**Exercise: elastic constant C44, shear modulus and elastic constant C33 for crystals with the rutile structure that contain oxygen**

The table holds calculated elastic constant C44, shear modulus and elastic constant C33 for 6 crystals with the rutile structure that contain oxygen. The method was r2SCAN+D3(BJ)-ATM, and the program was the unnamed code.

| crystal | C44 (GPa) | shear modulus (GPa) | C33 (GPa) |
|---|---|---|---|
| GeO2 | 160.5 | 149.95 | 591.4 |
| VO2 | 133.1 | 123.34 | 470.4 |
| HfO2 | 109.7 | 108.73 | 491.8 |
| SnO2 | 100.4 | 98.60 | 442.4 |
| SiO2 | 260.4 | 229.05 | 772.9 |
| IrO2 | 116.7 | 107.52 | 676.1 |

There is a trend. A higher elastic constant C44 tends to go with a higher shear modulus. The trend fails for IrO2 and HfO2. Their elastic constant C44 values are 116.7 GPa and 109.7 GPa. Their shear modulus values are 107.52 GPa and 108.73 GPa. The shear modulus of IrO2 is lower, although its elastic constant C44 is higher.